Minimum direct gaps of crystals that contain scandium

Calculations with G0W0@PBE in VASP 6.6.1 were carried out for 9 crystals that contain scandium, and the resulting minimum direct gaps are tabulated below. Prior to these calculations, the structures had been relaxed with PBEsol. Mean atomic masses are taken from the chemical formula and are not results of the calculations.

```
crystal,structure,mean atomic mass (u),minimum direct gap (eV)
ScTaO4,P-4m2,48.32,4.23
BaLaScO4,I4mm,55.03,4.86
YScAl2N4,Pmm2,30.48,1.98
ScInN2,I-42d,46.95,3.06
LaScO3,P3m1,46.37,5.64
YSc2GaN4,Pmmm,38.07,1.39
ScAlN2,P-4m2,24.99,4.18
ScBiO3,cubic perovskite,60.39,1.39
YSc2GaN4,I4/mmm,38.07,1.35
```

No systematic connection between the mean atomic mass and the minimum direct gap can be made out from the values listed. ScInN2 and LaScO3 have nearly the same mean atomic mass (46.95 u and 46.37 u), but their minimum direct gap differs clearly (3.06 eV and 5.64 eV).